## Computed outward shift of the neighbours, defect formation energy and maximum shift of a host atom for point defects in crystals that contain cobalt

The following table contains calculated outward shift of the neighbours, defect formation energy and maximum shift of a host atom for 13 point defects in crystals that contain cobalt. The calculations were done with PBEsol in the unnamed plane-wave code.

| crystal | crystal structure | defect | mean outward shift of neighbours (Å) | defect formation energy (eV) | max. shift of a host atom (Å) |
|---|---|---|---|---|---|
| NbCo4Pt | F-43m | Pt-on-Co antisite, cell of 24 atoms | 0.07 | 0.14 | 0.107 |
| CoS2 | Pa-3 | S vacancy, cell of 23 atoms | 0.05 | 0.71 | 0.163 |
| AlCo | C2/m | Al-on-Co antisite, cell of 36 atoms | 0.04 | -0.30 | 0.148 |
| Al2CoCu | P4/mmm | Cu-on-Co antisite, cell of 32 atoms | 0.04 | 0.80 | 0.036 |
| Co3Ir | P-6m2 | Co vacancy (next to 12 Co), cell of 35 atoms | -0.01 | 2.36 | 0.043 |
| Fe2Co3Cu3 | P4mm | Co vacancy (next to 4 Co, 4 Cu and 4 Fe), cell of 31 atoms | -0.01 | 1.65 | 0.029 |
| FeCo3 | P4/mmm | Co-on-Fe antisite, cell of 32 atoms | -0.02 | 0.04 | 0.026 |
| FeCo | CsCl type | Fe vacancy, cell of 31 atoms | -0.02 | 1.71 | 0.023 |
| ZnCoO2 | P-4m2 | Co-on-Zn antisite, cell of 32 atoms | -0.03 | 1.45 | 0.077 |
| Al5Co4Pt | P4/mmm | Al vacancy (site 1 of 3), cell of 39 atoms | -0.05 | 3.61 | 0.089 |
| Ti2CoNi2Si4 | P3m1 | Ni vacancy (next to 5 Si and 3 Ti), cell of 35 atoms | -0.06 | 2.22 | 0.239 |
| Co2NiSi6 | I4/mmm | Ni vacancy, cell of 35 atoms | -0.07 | 2.53 | 0.082 |
| YCo2Ge2 | I4/mmm | Co-on-Ge antisite, cell of 25 atoms | -0.09 | 1.92 | 0.096 |

As a rule, though with some exceptions, I find a smaller outward shift of the neighbours for crystals whose defect formation energy is higher. The tendency does not hold for the Co vacancy in Co3Ir and the Co-on-Zn antisite in ZnCoO2. The defect formation energy of the Co vacancy in Co3Ir is higher (2.36 eV, against 1.45 eV for the Co-on-Zn antisite in ZnCoO2). Its outward shift of the neighbours is larger (-0.01 Å, against -0.03 Å). Of the crystals in the table, the Pt-on-Co antisite in NbCo4Pt has the largest outward shift of the neighbours (0.07 Å) and the Co-on-Ge antisite in YCo2Ge2 the smallest (-0.09 Å).

Defect energies refer to neutral defects, with atoms exchanged with the pure elements.